The table lists maximum gap near the Fermi level and maximum atomic spin moment for 11 point defects in crystals that contain sulfur. We compute every value with SCAN, running VASP. We don't relax the structures in these runs. That step uses r2SCAN, a different method, and happens first.

| crystal | crystal structure | defect | max. gap near the Fermi level (eV) | max. spin moment of an atom (μB) |
|---|---|---|---|---|
| Al2CdS4 | I-4 | Ge-doped, cell of 35 atoms | 1.88 | 0.20 |
| Mg2SeS | R3m | H interstitial, cell of 33 atoms | 1.42 | 0.30 |
| CsLaS2 | R-3m | As-doped, cell of 28 atoms | 1.43 | 0.34 |
| Pb5Se2S3 | R-3m | Pb vacancy (site 2 of 3), cell of 29 atoms | 0.88 | 0.00 |
| ZnS | zinc blende | Si-doped, cell of 32 atoms | 1.53 | 0.36 |
| MgCdS2 | P3m1 | As-doped, cell of 36 atoms | 1.63 | 0.29 |
| HgS | P3_221 | As-doped, cell of 24 atoms | 0.73 | 0.32 |
| HfS2 | I-42d | 25% Al | 1.68 | 0.30 |
| MgS | wurtzite | 4.17% As | 2.47 | 0.33 |
| Rb4TeS | R-3m | Rb vacancy (4-fold site), cell of 23 atoms | 2.05 | 0.15 |
| SiS2 | I-42d | Ni-doped, cell of 24 atoms | 2.33 | 0.98 |

Sorting by maximum gap near the Fermi level doesn't sort the crystals by maximum atomic spin moment in any clear way. If we scan the maximum gap near the Fermi level column, MgS with 4.17% As comes out on top and As-doped HgS ends up at the bottom.